**Point defects in crystals that contain tantalum, calculated outward shift of the neighbours, maximum shift of a host atom and density of states near the Fermi level**

Using the unnamed code with PBEsol, we computed the outward shift of the neighbours, maximum shift of a host atom and density of states near the Fermi level of 8 point defects in crystals that contain tantalum. The table gives the values.

| crystal | crystal structure | defect | mean outward shift of neighbours (Å) | max. shift of a host atom (Å) | DOS within 0.4 eV of the Fermi level (states/eV per atom) |
|---|---|---|---|---|---|
| TaC | rock salt | C vacancy, cell of 31 atoms | 0.04 | 0.04 | 0.32 |
| TaNbCN | Pmm2 | N vacancy, cell of 31 atoms | 0.03 | 0.04 | 0.49 |
| Ta6Nb | R-3 | Ta-on-Nb antisite, cell of 35 atoms | 0.01 | 0.02 | 1.35 |
| TaNbVN3 | P-6 | Nb vacancy, cell of 35 atoms | 0.01 | 0.05 | 0.27 |
| TaNi5 | F-43m | Ni vacancy (16-fold site), cell of 23 atoms | 0.01 | 0.02 | 0.89 |
| Ta2AsP | P-6m2 | Ta vacancy, cell of 35 atoms | -0.02 | 0.06 | 0.37 |
| TiTaSi4 | Amm2 | Ti vacancy, cell of 29 atoms | -0.11 | 0.18 | 0.32 |
| Ta7Nb9 | Pm-3m | Nb vacancy (next to 8 Nb), cell of 31 atoms | -0.15 | 0.15 | 1.22 |

On the whole, the outward shift of the neighbours tended to be smaller where the maximum shift of a host atom was larger. The trend did not hold for the C vacancy in TaC and the Ta-on-Nb antisite in Ta6Nb: the C vacancy in TaC had the larger maximum shift of a host atom (0.04 Å, against 0.02 Å for the Ta-on-Nb antisite in Ta6Nb), but its outward shift of the neighbours, 0.04 Å, was larger than that of the Ta-on-Nb antisite in Ta6Nb, 0.01 Å. We saw the same kind of deviation for the N vacancy in TaNbCN and the Ni vacancy in TaNi5. Here the N vacancy in TaNbCN showed the larger maximum shift of a host atom (0.04 Å, compared with 0.02 Å for the Ni vacancy in TaNi5), but the outward shift of the neighbours computed for the N vacancy in TaNbCN, 0.03 Å, was larger than the 0.01 Å computed for the Ni vacancy in TaNi5.